## Comparison of crystals that contain iodine by band gaps

We calculate band gaps for 13 crystals that contain iodine with LDA (VWN), using FLEUR MaX-R8.1, and list them below. The crystal structures come from an earlier relaxation with PBEsol. The calculations do not produce the mean atomic mass. The formula determines it.

\begin{tabular}{lrrr}
\hline
crystal & structure & mean atomic mass (u) & band gap (eV) \\
\hline
Sr2AgIO6 & Fm-3m & 50.6 & 0.000 \\
Sc2BiIO4 & P4/mmm & 61.2 & 1.972 \\
TlAgI2 & I4/mcm & 141.5 & 1.194 \\
CsTiICl2 & P4/mmm & 75.7 & 0.000 \\
LaI & NiAs type & 132.9 & 0.000 \\
FeAsI & Pmn2\_1 & 85.9 & 0.237 \\
K3I2Br & P4/mmm & 75.2 & 2.952 \\
Cs3I2Br & P4/mmm & 122.1 & 3.600 \\
TlGeI2Br & Cm & 122.1 & 0.830 \\
CsGeI2Br & Cm & 107.8 & 0.706 \\
BaIF & P4/nmm & 94.4 & 3.702 \\
Ag2ICl & P3m1 & 94.5 & 0.661 \\
CsRbSnI6 & F-43m & 122.1 & 0.000 \\
\hline
\end{tabular}

Sorted by band gap, the crystals show no clear pattern in mean atomic mass. Measured band gaps are usually larger than those calculated with LDA (VWN).